Crystals of space group P3m1: lattice parameter a, density and effective electron mass

For 6 crystals of space group P3m1, the lattice parameter a, density and effective electron mass were calculated with revPBE+D3(BJ) using SIESTA 5.4.2. The results are given below.

<table>
<tr><th>crystal</th><th>a (Å)</th><th>density (g/cm³)</th><th>electron mass (mₑ)</th></tr>
<tr><td>ZnCd2Te2Se</td><td>4.380</td><td>5.8</td><td>0.1</td></tr>
<tr><td>MgCd2Te2Se</td><td>4.466</td><td>5.2</td><td>0.1</td></tr>
<tr><td>Ga3InSe4</td><td>3.867</td><td>5.1</td><td>0.1</td></tr>
<tr><td>Ga8Te2Se3S3</td><td>3.801</td><td>4.9</td><td>0.1</td></tr>
<tr><td>Al8Te2Se3S3</td><td>3.733</td><td>3.5</td><td>0.6</td></tr>
<tr><td>Al3AsP2</td><td>3.888</td><td>2.9</td><td>0.3</td></tr>
</table>

Across the table, the effective electron mass generally falls as the density rises. Al8Te2Se3S3 and Al3AsP2 run against this tendency: Al8Te2Se3S3 has the higher density (3.5 g/cm³ against 2.9 g/cm³), yet its effective electron mass is larger (0.6 mₑ against 0.3 mₑ).

Calculations of this kind say nothing about whether each of these crystals can be prepared. Several are hypothetical.